The table below lists the distance to the site's neighbours and change in volume per atom of 14 point defects in crystals that contain strontium, all calculated with PET-OMAD-S in UPET.

```
crystal     crystal structure                      defect  mean distance to neighbours (Å)  change in volume (%)
Sr3Ca3Hg4                Amm2                    12.5% Al                            3.291                   0.1
Sr5Ca3                 I4/mmm  La-doped, cell of 32 atoms                            4.024                  -0.7
Sr2TiTaO6              P4/mmm                      25% Bi                            2.849                   0.8
Ba2SrZr3O9              P-3m1  La-doped, cell of 30 atoms                            2.945                  -0.2
Sr2Cu6P5               I4/mmm                      20% As                            2.483                   2.8
SrCaH4                 P4/mmm                     6.25% O                            2.643                  -0.3
SrAlAg2Sb                I4mm  La-doped, cell of 25 atoms                            3.519                  -0.8
SrAgAs               P6_3/mmc                    12.5% Cd                            2.627                   1.2
SrAg2Si2               I4/mmm   Y-doped, cell of 25 atoms                            3.286                  -2.0
SrPd2             cubic Laves                    12.5% Ba                            3.289                   0.7
SrCd                CsCl type                    6.25% In                            3.445                   0.2
Sr2Cd5Pt5                Amm2                    16.7% Ba                            3.549                   0.6
Sr                        bcc                    3.12% Cs                            4.134                   1.4
Sr2SbF                 P4/mmm                       25% O                            2.383                   0.0
```

I could not find a clear connection between the change in volume per atom and the distance to the site's neighbours in these results. The distance to the site's neighbours ranges from 2.383 Å for Sr2SbF with 25% O up to 4.134 Å for Sr with 3.12% Cs.